Using r2SCAN in the unnamed plane-wave code, I worked out the volume per atom and Drude plasma energy for 8 crystals that contain tin, and these calculated values make up the table below.

| crystal | volume per atom (Å³) | Drude plasma energy (eV) |
|---|---|---|
| LiInSn (half-Heusler) | 22.80 | 8.01 |
| Sn2O (CdI2 type) | 19.67 | 7.82 |
| NiSn (NiAs type) | 17.00 | 7.14 |
| NiPdSn2 (P-3m1) | 18.52 | 6.95 |
| MgAgSn (half-Heusler) | 22.67 | 6.74 |
| AgPd2Sn (P4/mmm) | 16.88 | 6.68 |
| InCu4Sn (F-43m) | 15.02 | 6.31 |
| BaSn (Cmcm) | 39.96 | 1.63 |

LiInSn comes out with the highest Drude plasma energy in the table, 8.01 eV, whilst BaSn has the lowest Drude plasma energy, 1.63 eV. In this table there is no clear relationship between the volume per atom and the Drude plasma energy.